### Calculated maximum shift of a host atom, outward shift of the neighbours and defect formation energy for point defects in crystals that contain phosphorus

We calculated the maximum shift of a host atom, outward shift of the neighbours and defect formation energy of 9 point defects in crystals that contain phosphorus with MACE-MPA-0. The calculations were run in MACE, and the results are collected in the table below.

| crystal | crystal structure | defect | max. shift of a host atom (Å) | mean outward shift of neighbours (Å) | defect formation energy (eV) |
|---|---|---|---|---|---|
| GaInBP3 | P3m1 | Ga vacancy, cell of 23 atoms | 0.22 | -0.21 | 2.219 |
| Al2GaSbP2 | P3m1 | Sb-on-Ga antisite, cell of 24 atoms | 0.21 | 0.19 | 1.673 |
| ScRuP | P-62m | Ru vacancy, cell of 26 atoms | 0.12 | 0.00 | 1.396 |
| InPS4 | I-4 | In vacancy, cell of 29 atoms | 1.06 | 0.43 | 3.697 |
| In3AsPN | P3m1 | In vacancy (next to 1 As and 3 P), cell of 35 atoms | 0.50 | -0.44 | 2.797 |
| GaAlP2 | P-4m2 | P vacancy, cell of 31 atoms | 0.43 | -0.36 | 2.990 |
| Al2AsP | R3m | P vacancy, +1.2% biaxial strain in the (0001) plane, cell of 27 atoms | 0.49 | -0.26 | 3.713 |
| Ga5As2P3 | R3m | Ga vacancy (site 1 of 5), cell of 29 atoms | 0.32 | -0.31 | 2.343 |
| Al4Ga4AsP7 | P3m1 | P vacancy (site 3 of 7), cell of 47 atoms | 0.35 | -0.31 | 2.876 |

As a rule, crystals with a higher defect formation energy also have a larger maximum shift of a host atom, though the tendency is not strict. Compare the P vacancy in GaAlP2 with the In vacancy in In3AsPN: the defect formation energy of the P vacancy in GaAlP2 is higher (2.990 eV against 2.797 eV), while its maximum shift of a host atom is smaller (0.43 Å against 0.50 Å). This runs against the tendency.

The In vacancy in InPS4 and the P vacancy in Al2AsP have nearly the same defect formation energy (3.697 eV and 3.713 eV), but clearly different maximum shifts of a host atom: 1.06 Å and 0.49 Å. A mean maximum shift of a host atom of 0.59 Å is found for the 3 crystals that contain indium, against 0.32 Å for all other crystals in the table.